# Calculated volumes per atom of crystals of space group P2_1/m

The table lists the volumes per atom of 10 crystals of space group P2_1/m, which we calculate with PBEsol in CP2K 2026.2. We compute the mean atomic mass from the formula rather than from the simulations.

| crystal | mean atomic mass (u) | volume per atom (Å³) |
|---|---|---|
| PdPtSi2 | 89.4 | 14.867 |
| CsPH2O4 | 28.7 | 14.642 |
| Pt2SiGe | 122.7 | 15.778 |
| Pd2SiGe | 78.4 | 15.525 |
| Zr2TiN3 | 45.4 | 11.140 |
| HfGeO4 | 52.5 | 11.043 |
| WMo3 | 117.9 | 15.768 |
| HfTiGe2 | 92.9 | 17.215 |
| Hf2GeN4 | 69.4 | 14.531 |
| Ni2SiGe | 54.5 | 12.663 |

The volume per atom is largest for HfTiGe2, at 17.215 Å³, and smallest for HfGeO4, at 11.043 Å³. Crystals with a larger volume per atom mostly have a higher mean atomic mass as well. A comparison of CsPH2O4 and HfGeO4 runs against this tendency. CsPH2O4 has the larger volume per atom of the two (14.642 Å³ against 11.043 Å³), while its mean atomic mass (28.7 u) is lower than that of HfGeO4 (52.5 u).